Crystals that contain tellurium: elastic constant C12, formation energy and maximum zone-centre phonon frequency without LO shift

Listed below are 9 crystals that contain tellurium with their elastic constant C12, formation energy and maximum zone-centre phonon frequency without LO shift, as calculated with PET-OMat-S+D3(BJ) in UPET.

\begin{tabular}{lrrrr}
\hline
crystal & structure & C12 (GPa) & formation energy (eV/atom) & max. phonon at Γ, no LO shift (cm⁻¹) \\
\hline
Hg4Te3Se & P-43m & 35 & -0.0981 & 148.2 \\
InBi3Te3Se3 & R3m & 33 & -0.3132 & 163.1 \\
Bi2TeSeS & R3m & 23 & -0.3818 & 203.3 \\
SbAsTe2S & R3m & 25 & -0.1372 & 206.7 \\
MgZnCd3Te5 & R3m & 32 & -0.4391 & 272.6 \\
Ga2TeSe & P6\_3mc & 21 & -0.4078 & 285.9 \\
Ga4TeSe2S & R3m & 23 & -0.5002 & 306.0 \\
MoTeSe & P-6m2 & 44 & -0.4589 & 337.1 \\
Al4TeSe2S & P3m1 & 21 & -0.5829 & 452.7 \\
\hline
\end{tabular}

The highest formation energy was calculated for Hg4Te3Se, at −0.0981 eV/atom, and the lowest formation energy for Al4TeSe2S, at −0.5829 eV/atom. The table showed a tendency for crystals of higher maximum zone-centre phonon frequency without LO shift to have a lower formation energy. The tendency did not hold for SbAsTe2S and InBi3Te3Se3. With a higher maximum zone-centre phonon frequency without LO shift (206.7 cm⁻¹ against 163.1 cm⁻¹), SbAsTe2S nevertheless had the higher formation energy of the two (−0.1372 eV/atom against −0.3132 eV/atom).